Listing of Fermi velocity, volume per atom and density of states near the Fermi level for crystals that contain copper

All values below come from HSE06 calculations in the unnamed plane-wave code and give the Fermi velocity, volume per atom and density of states near the Fermi level of 11 crystals that contain copper.

| crystal | structure | mean Fermi velocity (×10⁵ m/s) | volume per atom (Å³) | DOS within 0.2 eV of the Fermi level (states/eV per atom) |
|---|---|---|---|---|
| Cu3Ag | I4/mmm | 13.80 | 13.494 | 0.23 |
| CuAg | Pmmn | 12.35 | 15.081 | 0.22 |
| Cu2Pt | I4/mmm | 10.90 | 13.014 | 0.26 |
| Cu3Pt | I4/mmm | 10.14 | 12.850 | 0.24 |
| InNi2Cu | I4/mmm | 9.93 | 13.054 | 0.24 |
| HfInCu2 | Heusler | 8.80 | 16.285 | 0.27 |
| AlCu2Mo | P4/mmm | 8.19 | 13.165 | 0.21 |
| CuPd2 | I4/mmm | 7.29 | 14.002 | 0.42 |
| La2CuAu | P4/mmm | 6.43 | 26.108 | 0.58 |
| VCu3 | P4/mmm | 4.96 | 12.162 | 0.57 |
| Cu2O | antifluorite | 1.11 | 11.198 | 0.61 |

The volume per atom is largest for La2CuAu, at 26.108 Å³, and smallest for Cu2O, at 11.198 Å³. Knowing the Fermi velocity of a crystal here says little about its volume per atom.